The density of states near the Fermi level and work function below were calculated for 11 films with (100) faces that contain silicon with r2SCAN, using VASP 6.6.1.

| crystal | crystal structure | film | DOS within 0.2 eV of the Fermi level (states/eV per atom) | work function (eV) |
|---|---|---|---|---|
| TiTaSi4(100) | Amm2 | 7.1 Å | 0.40 | 4.8 |
| ThOs2Si2(100) | I4/mmm | 4.2 Å | 0.81 | 4.7 |
| CoNiSi4(100) | Pmmn | 3.8 Å | 0.39 | 4.7 |
| ZrNi2Si2(100) | I4/mmm | 11.2 Å | 0.71 | 4.6 |
| TaSiAs(100) | P4/nmm | 8.7 Å | 0.44 | 4.6 |
| Ti2NiPtSi2(100) | Pmn2_1 | 7.4 Å | 0.73 | 4.6 |
| Ru2Si(100) | Pnma | 10.5 Å | 0.78 | 4.4 |
| ThOsSi3(100) | I4mm | 12.6 Å | 0.41 | 4.2 |
| Hf2TaSi2(100) | P4/mbm | 13.6 Å | 0.63 | 4.0 |
| Ti3MoSi2C6(100) | C2 | 9.7 Å | 0.23 | 3.9 |
| Cd3Os4Si3(100) | C2/m | 7.0 Å | 0.75 | 3.9 |

Sorting by work function leaves the density of states near the Fermi level without a clear pattern. For the 3 crystals that contain nickel, the mean work function comes to 4.6 eV. The remaining crystals give 4.3 eV.